Volume per atom and elastic constant C12 of crystals of two elements

The table below gives the volume per atom and elastic constant C12 of 9 crystals of two elements. All values were obtained from PET-OMAD-S calculations carried out in UPET 0.3.1.

```
crystal   structure  volume per atom (Å³)  C12 (GPa)
HfRh3    Cu3Au type                14.716        176
NbCu         P4/mmm                14.509        162
GaRh          P2_13                13.799        136
Ni3S4         Fd-3m                14.327         96
ZrN       rock salt                11.778         95
Pt3Sn7        Im-3m                22.046         92
Hf3Be      P6_3/mmc                18.366         88
MgBe3         P-6m2                11.496         45
Li3Pb         Fm-3m                18.088         23
```

At 22.046 Å³, the volume per atom of Pt3Sn7 is the largest in the set. The smallest value, 11.496 Å³, belongs to MgBe3. We find no evident correlation between the elastic constant C12 and the volume per atom across these crystals.